Using VASP 6.6.1 and revTPSS, I worked out the lattice parameter b and band gap of 6 crystals of space group Amm2 that contain oxygen. The results are gathered in the table. I include the mean atomic mass for reference. It depends only on the formula. These calculations do not show which of the crystals can be made in practice. Some of them exist only on paper.

```
crystal    mean atomic mass (u)   b (Å)  band gap (eV)
BaCaRu2O6                 47.55  5.6079           0.00
KHf2TiO6                  53.99  5.6676           0.46
TiPbSO2                   63.83  5.6503           0.83
BaTi2PbO6                 53.63  7.9428           1.71
BaZr2PbO6                 62.30  8.4091           3.40
KScHf2O6                  53.70  5.6798           3.55
```

The band gap and the lattice parameter b largely move in step: the larger the one, the larger the other, as a rule. The tendency does not hold for TiPbSO2 compared with KHf2TiO6. Although the band gap of TiPbSO2 is larger (0.83 eV against 0.46 eV), its lattice parameter b, 5.6503 Å, is smaller than the 5.6676 Å of KHf2TiO6. The largest lattice parameter b in the table belongs to BaZr2PbO6, at 8.4091 Å, and the smallest to BaCaRu2O6, at 5.6079 Å.